## Calculated elastic constant C12 and Poisson's ratio for crystals that contain copper

Here we look at 17 crystals that contain copper. Their elastic constant C12 and Poisson's ratio were calculated with PET-OMAD-S in UPET and are given in the table.

```
crystal         structure  C12 (GPa)  Poisson's ratio
In3CuSb2Se2         P-4m2      28.98             0.34
SrCuP            P6_3/mmc      36.05             0.21
Cu2Sb              P4/nmm      59.37             0.34
SrCuGe3              I4mm      61.97             0.33
YCuAsP             P4/nmm      68.07             0.26
Al2Cu        antifluorite      68.90             0.27
NiCuSb2             P-3m1      70.90             0.32
Cu2HgSiS4           I-42m      73.24             0.35
LaCu5              P6/mmm      76.59             0.36
Al3Cu              I4/mmm      77.71             0.36
YCu5               P6/mmm      81.55             0.32
Zn2CuAg            P4/mmm     101.25             0.38
TiAlCu2              P4mm     104.22             0.37
Al3Cu3Ir2            P3m1     115.26             0.41
Al4CuRh              I422     133.97             0.43
HfTaCu2             P-6m2     141.15             0.43
Cu3Pt2              P-3m1     164.02             0.44
```

Of the crystals in the table, Cu3Pt2 has the highest elastic constant C12, at 164.02 GPa, and In3CuSb2Se2 has the lowest elastic constant C12, at 28.98 GPa. On the whole, the Poisson's ratio goes up with the elastic constant C12: where the elastic constant C12 is higher, the Poisson's ratio tends to be higher too. Al2Cu and In3CuSb2Se2 go against this. Although Al2Cu has the higher elastic constant C12 of the two, 68.90 GPa against 28.98 GPa, its Poisson's ratio is lower, 0.27 against 0.34. The mean elastic constant C12 is 53.08 GPa for the 3 crystals that contain antimony and 93.14 GPa for those that do not.